Computed data for crystals that contain nitrogen: Fermi velocities

The table lists the calculated Fermi velocities of 6 crystals that contain nitrogen, obtained with PW91 in Elk. Before the calculations, each structure was relaxed with PBE. Mean atomic masses are obtained from the formulas alone and are not results of the calculations.

<table>
<tr><th>crystal</th><th>mean atomic mass (u)</th><th>mean Fermi velocity (×10⁵ m/s)</th></tr>
<tr><td>WN (WC type)</td><td>99</td><td>6.96</td></tr>
<tr><td>VN (WC type)</td><td>32</td><td>2.48</td></tr>
<tr><td>Mo2N (R-3m)</td><td>69</td><td>3.97</td></tr>
<tr><td>MoN (WC type)</td><td>55</td><td>6.13</td></tr>
<tr><td>ZrTaN2 (P-6m2)</td><td>75</td><td>4.40</td></tr>
<tr><td>CrN (WC type)</td><td>33</td><td>3.30</td></tr>
</table>

A higher mean atomic mass mostly goes with a higher Fermi velocity. Against this tendency, Mo2N has a higher mean atomic mass than MoN (69 u and 55 u) and still a lower Fermi velocity (3.97 ×10⁵ m/s and 6.13 ×10⁵ m/s).